Below are 6 crystals of four elements with their effective electron mass, formation energy, volume per atom and band gap. The values come from calculations with r2SCAN, run in VASP.

```
crystal              electron mass (mₑ)  formation energy (eV/atom)  volume per atom (Å³)  band gap (eV)
ScGaCu2O4 (Imm2)                    0.6                       -2.04                11.917            1.7
Mg2ZnCdO4 (P4/mmm)                  0.2                       -2.09                10.673            0.8
ZnCdHgTe3 (Cm)                      0.1                       -0.43                32.941            0.7
Li2ZnSnS4 (Pc)                      0.4                       -1.07                21.376            2.8
GaIn3Tl4Se8 (P-42m)                 0.4                       -0.67                28.355            1.0
TiSiSnO6 (P1)                       1.2                       -2.60                14.615            4.0
```

TiSiSnO6 has the largest effective electron mass in the table, 1.2 mₑ. ZnCdHgTe3 has the smallest effective electron mass, 0.1 mₑ. A larger band gap goes with a larger effective electron mass in most cases here. Not every pair fits. For Li2ZnSnS4 the band gap is 2.8 eV, for ScGaCu2O4 it is 1.7 eV, so Li2ZnSnS4 has the larger band gap. Its effective electron mass, 0.4 mₑ, is still smaller than that of ScGaCu2O4, 0.6 mₑ. Crystals that contain zinc, 3 of them, have a mean effective electron mass of 0.2 mₑ. The remaining ones have a mean of 0.7 mₑ.